## Maximum zone-centre phonon frequency without LO shift, density and mean nearest-neighbour distance for a set of crystals that contain copper

We used UPET with PET-OMat-S+D3(BJ) to calculate the maximum zone-centre phonon frequency without LO shift, density and mean nearest-neighbour distance of 10 crystals that contain copper. The table shows the values.

\begin{tabular}{lrrrr}
\hline
crystal & structure & max. phonon at Γ, no LO shift (cm⁻¹) & density (g/cm³) & mean nearest-neighbour distance (Å) \\
\hline
CuScO2 & P6\_3/mmc & 737 & 4.6 & 1.90 \\
Cu2O & Pn-3m & 659 & 6.3 & 1.83 \\
Al5CuS8 & F-43m & 464 & 3.1 & 2.29 \\
InCuF4 & C2/m & 454 & 4.9 & 2.06 \\
Cu2WSe2S2 & P2 & 440 & 5.8 & 2.29 \\
In5CuSe4S4 & Cmm2 & 335 & 5.0 & 2.47 \\
Cu5AgCl6 & P3m1 & 284 & 4.5 & 2.29 \\
CdCu2SnSe4 & I-42m & 229 & 5.8 & 2.46 \\
Cu2SnPbSe4 & I-4 & 215 & 6.0 & 2.50 \\
CdCu2SnTe4 & I-42m & 190 & 6.1 & 2.62 \\
\hline
\end{tabular}

There is a tendency for the maximum zone-centre phonon frequency without LO shift to decrease as the mean nearest-neighbour distance increases. Compare CuScO2 and Cu2O. The mean nearest-neighbour distance is 1.90 Å for CuScO2 and 1.83 Å for Cu2O. The maximum zone-centre phonon frequency without LO shift of CuScO2, 737 cm⁻¹, is nevertheless higher than that of Cu2O, 659 cm⁻¹. For the 3 crystals that contain tin, the mean maximum zone-centre phonon frequency without LO shift is 211 cm⁻¹, against 482 cm⁻¹ for the rest. Of all entries, CuScO2 has the highest maximum zone-centre phonon frequency without LO shift (737 cm⁻¹). CdCu2SnTe4 has the lowest (190 cm⁻¹).